# Calculated minimum direct gaps of crystals that contain gallium

Calculations with revPBE in ABINIT 10.8.3 gave the minimum direct gaps of 11 crystals that contain gallium, which are listed in the table. Before these calculations, the structures were relaxed with PBE. Mean atomic masses were taken from the chemical formulas, not from the calculations.

```
crystal           mean atomic mass (u)  minimum direct gap (eV)
GaAl3N4 (Pm)                      25.8                      3.5
Sc3GaN4 (Pm)                      32.6                      1.5
YAl2GaN4 (P3m1)                   33.6                      2.4
AlGa2N3 (P3m1)                    34.7                      2.2
ScGa2InO6 (R3)                    39.5                      2.9
GaN (wurtzite)                    41.9                      1.8
AlGa2P3 (P3m1)                    43.2                      1.8
AgGaS2 (I-42d)                    60.4                      1.0
GaAlAs2 (R3m)                     61.6                      0.7
AlGa5As5P (P3m1)                  65.1                      0.6
AlGa2As3 (P3m1)                   65.2                      0.6
```

The series AlGa2N3 2.2 eV, AlGa2P3 1.8 eV, AlGa2As3 0.6 eV differed in one element only, taken down a group, and the minimum direct gap dropped at each step. Crystals with a larger minimum direct gap mostly had a lower mean atomic mass. An exception appeared between ScGa2InO6 and Sc3GaN4. The minimum direct gap was 2.9 eV for ScGa2InO6 and 1.5 eV for Sc3GaN4, but the mean atomic mass was 39.5 u and 32.6 u, so the mean atomic mass of ScGa2InO6 was higher.